### A table of point defects in crystals that contain scandium and their maximum gap near the Fermi level and maximum atomic spin moment

Here are 14 point defects in crystals that contain scandium with their maximum gap near the Fermi level and maximum atomic spin moment. None of these numbers were measured. They come from PBE calculations run in SIESTA.

```
crystal	crystal structure	defect	max. gap near the Fermi level (eV)	max. spin moment of an atom (μB)
Sc2ZnGeO6	R3	Zn-on-Sc antisite (site 1 of 2), cell of 40 atoms	3.10	0.1
ScGaIn2O6	R3	Pb-doped, cell of 40 atoms	1.14	0.2
ScAlN2	P3m1	O-doped, cell of 36 atoms	2.46	0.2
ScAl2Ga3N6	P31m	N vacancy (next to 3 Ga and 1 Sc), cell of 35 atoms	1.46	0.2
Sc2H3F3	R32	O-doped, cell of 32 atoms	1.71	0.3
ScGaO3	R-3	Sn-doped, cell of 40 atoms	2.48	0.3
Sc2ZnO4	R3m	Sc vacancy (5-fold site), cell of 27 atoms	3.23	0.4
ScAlGa2O6	R3	Ga vacancy (site 1 of 2), cell of 39 atoms	3.50	0.5
ScGa2InO6	P-3m1	P-doped, cell of 30 atoms	0.36	0.6
ScBO3	R-3c	8.33% N	2.29	0.7
ScInSi2O7	C2	Si vacancy, cell of 32 atoms	2.62	0.8
ScCl3	–	Te-doped, sheet, cell of 32 atoms	1.58	0.9
LuScTa2O8	C2	Ta vacancy (site 1 of 2), cell of 23 atoms	2.99	1.1
Sc2FeBiO6	R3	Bi interstitial, cell of 41 atoms	0.30	3.8
```

The Ga vacancy in ScAlGa2O6 has the largest maximum gap near the Fermi level in the table, at 3.50 eV. The Bi interstitial in Sc2FeBiO6 has the smallest, at 0.30 eV. The maximum atomic spin moment and the maximum gap near the Fermi level vary here without a clear connection. 3 crystals in the table contain indium. Their mean maximum gap near the Fermi level is 1.37 eV. For the rest, it is 2.28 eV.